Below are 16 crystals of three elements. The minimum direct gaps shown for them are PBE0@PBE results from GPAW 26.7.0. The structures were relaxed beforehand. That was done with PBE. The mean atomic mass needs no calculation of this kind. You can read it off the formula.

```json
[
  {"crystal": "CsPbCl3", "structure": "Pnma", "minimum direct gap (eV)": 5.235, "mean atomic mass (u)": 89.29},
  {"crystal": "Cd4TeS3", "structure": "Amm2", "minimum direct gap (eV)": 1.709, "mean atomic mass (u)": 84.18},
  {"crystal": "Hf2SnN4", "structure": "Imma", "minimum direct gap (eV)": 3.478, "mean atomic mass (u)": 75.96},
  {"crystal": "TaSbO5", "structure": "Pm", "minimum direct gap (eV)": 4.104, "mean atomic mass (u)": 54.67},
  {"crystal": "HfGeO4", "structure": "Pmmm", "minimum direct gap (eV)": 3.413, "mean atomic mass (u)": 52.52},
  {"crystal": "Sr2NF", "structure": "R-3m", "minimum direct gap (eV)": 3.302, "mean atomic mass (u)": 52.06},
  {"crystal": "SrSnO3", "structure": "Pnma", "minimum direct gap (eV)": 3.817, "mean atomic mass (u)": 50.87},
  {"crystal": "Zr3HfO8", "structure": "P-4m2", "minimum direct gap (eV)": 6.860, "mean atomic mass (u)": 48.35},
  {"crystal": "Ga2CdO4", "structure": "spinel", "minimum direct gap (eV)": 3.801, "mean atomic mass (u)": 45.12},
  {"crystal": "GaSbO4", "structure": "P3_121", "minimum direct gap (eV)": 4.644, "mean atomic mass (u)": 42.58},
  {"crystal": "CsClO4", "structure": "F-43m", "minimum direct gap (eV)": 7.986, "mean atomic mass (u)": 38.73},
  {"crystal": "Be3PbO4", "structure": "P-62c", "minimum direct gap (eV)": 5.275, "mean atomic mass (u)": 37.28},
  {"crystal": "SnSiO4", "structure": "R-3m", "minimum direct gap (eV)": 4.268, "mean atomic mass (u)": 35.13},
  {"crystal": "MgGeO3", "structure": "C2/c", "minimum direct gap (eV)": 5.677, "mean atomic mass (u)": 28.99},
  {"crystal": "Si2GeN4", "structure": "Cc", "minimum direct gap (eV)": 5.589, "mean atomic mass (u)": 26.40},
  {"crystal": "NaAlO2", "structure": "R-3m", "minimum direct gap (eV)": 7.175, "mean atomic mass (u)": 20.49}
]
```

The minimum direct gap and the mean atomic mass tend to go opposite ways. A larger minimum direct gap usually comes with a lower mean atomic mass. There can be exceptions. Compare CsPbCl3 with Sr2NF. The minimum direct gap is 5.235 eV for CsPbCl3 and 3.302 eV for Sr2NF. The mean atomic mass is 89.29 u for CsPbCl3 and 52.06 u for Sr2NF. So here the trend breaks, since the mean atomic mass of CsPbCl3 is higher. The same thing happens with Zr3HfO8 and SnSiO4. Zr3HfO8 has a minimum direct gap of 6.860 eV, and SnSiO4 has 4.268 eV. That gives Zr3HfO8 the larger minimum direct gap. But in mean atomic mass it is 48.35 u against 35.13 u, so Zr3HfO8's mean atomic mass is higher. Compare CsPbCl3 and Be3PbO4. Their minimum direct gap is nearly the same, 5.235 eV and 5.275 eV. Their mean atomic mass is clearly different, 89.29 u and 37.28 u.